### Computed volume per atom and density of states near the Fermi level of crystals of two elements

Calculated volume per atom and density of states near the Fermi level of 12 crystals of two elements are collected in the table. All values were obtained with r2SCAN in GPAW.

| crystal | structure | volume per atom (Å³) | DOS within 0.2 eV of the Fermi level (states/eV per atom) |
|---|---|---|---|
| Zn3As2 | Pn-3m | 20.04 | 0.12 |
| LiSb | P4/mmm | 21.74 | 0.27 |
| LuAl3 | Cu3Au type | 18.02 | 0.30 |
| Al2Ga | CdI2 type | 16.35 | 0.36 |
| TiMo7 | C2/m | 15.65 | 0.47 |
| SnS | P4_2/mmc | 26.19 | 0.50 |
| TiCu2 | Cmcm | 13.15 | 0.52 |
| TaW | CsCl type | 16.89 | 0.72 |
| YCd | CsCl type | 25.99 | 0.86 |
| RhRu2 | C2/c | 13.66 | 0.87 |
| TiCo | WC type | 13.33 | 1.27 |
| Sc2In | P6_3/mmc | 22.99 | 1.35 |

Values of the volume per atom lie between 13.15 Å³, for TiCu2, and 26.19 Å³, for SnS. No systematic trend connects the volume per atom with the density of states near the Fermi level in the table. The volume per atom of TiCu2 (13.15 Å³) is close to that of TiCo (13.33 Å³), whereas their density of states near the Fermi level differs clearly, 0.52 states/eV per atom compared with 1.27 states/eV per atom.